Calculated Young's modulus, elastic constant C13, mean nearest-neighbour distance and elastic constant C12 for crystals that contain indium

Below you find the Young's modulus, elastic constant C13, mean nearest-neighbour distance and elastic constant C12 for 13 crystals that contain indium. The numbers are calculated values. We used PET-OMAD-S+D3(BJ) in UPET.

| crystal | structure | Young's modulus (GPa) | C13 (GPa) | mean nearest-neighbour distance (Å) | C12 (GPa) |
|---|---|---|---|---|---|
| Sc2Al3InN6 | P-3m1 | 380.8 | 96 | 2.1006 | 135.68 |
| Y2Al5InN8 | R-3m | 355.2 | 51 | 2.1194 | 162.94 |
| Y2Al3In3N8 | R-3m | 275.5 | 98 | 2.1955 | 151.91 |
| YInN2 | R-3m | 238.0 | 95 | 2.3533 | 114.64 |
| YGaIn4N6 | P-3m1 | 225.6 | 104 | 2.2812 | 144.38 |
| Al2GaIn2N5 | R3m | 198.8 | 94 | 1.9357 | 110.72 |
| Ga5In3N8 | P3m1 | 188.1 | 96 | 1.9767 | 114.41 |
| Al4InP5 | R3m | 100.7 | 48 | 2.3605 | 57.59 |
| Ga3In2P5 | R3m | 94.5 | 44 | 2.3807 | 50.94 |
| AlIn3P4 | P-4m2 | 84.8 | 60 | 2.4596 | 37.07 |
| GaInAs2 | P-4m2 | 75.0 | 51 | 2.4868 | 28.72 |
| In2SbP | P3m1 | 52.8 | 33 | 2.5935 | 42.91 |
| InSb | wurtzite | 47.4 | 26 | 2.7856 | 32.38 |

Compare the Young's modulus with the mean nearest-neighbour distance. On the whole, a higher Young's modulus comes with a smaller mean nearest-neighbour distance. Take Y2Al5InN8 and Al2GaIn2N5. The Young's modulus of Y2Al5InN8 is higher, 355.2 GPa against 198.8 GPa. But its mean nearest-neighbour distance is larger, 2.1194 Å against 1.9357 Å. The same happens with Y2Al3In3N8 and Ga5In3N8. Y2Al3In3N8 has a higher Young's modulus than Ga5In3N8 (275.5 GPa vs. 188.1 GPa). But the mean nearest-neighbour distance of Y2Al3In3N8 is larger: 2.1955 Å vs. 1.9767 Å.